Collected here are 11 crystals of space group P6_3/mmc together with their formation energy and density, as calculated in SevenNet with SevenNet-l3i5.

```
crystal	formation energy (eV/atom)	density (g/cm³)
NiSiGe	0.201	6.3
MnRuGe	-0.177	9.3
NbFe2	-0.182	8.7
Cs3CuS	-0.232	3.4
MnCoGe	-0.232	8.4
Cs3CuO	-0.354	4.0
GdAgPb	-0.409	10.2
V2GaC	-0.546	6.4
Ta3SiC2	-0.591	12.6
CaCuP	-0.876	4.0
Zn4AlInO7	-1.763	5.5
```

Sorting the crystals by density leaves their formation energy without any recognisable pattern. If we separate the 3 crystals that contain copper from the rest, their mean density is 3.8 g/cm³, compared with 8.4 g/cm³ for the rest.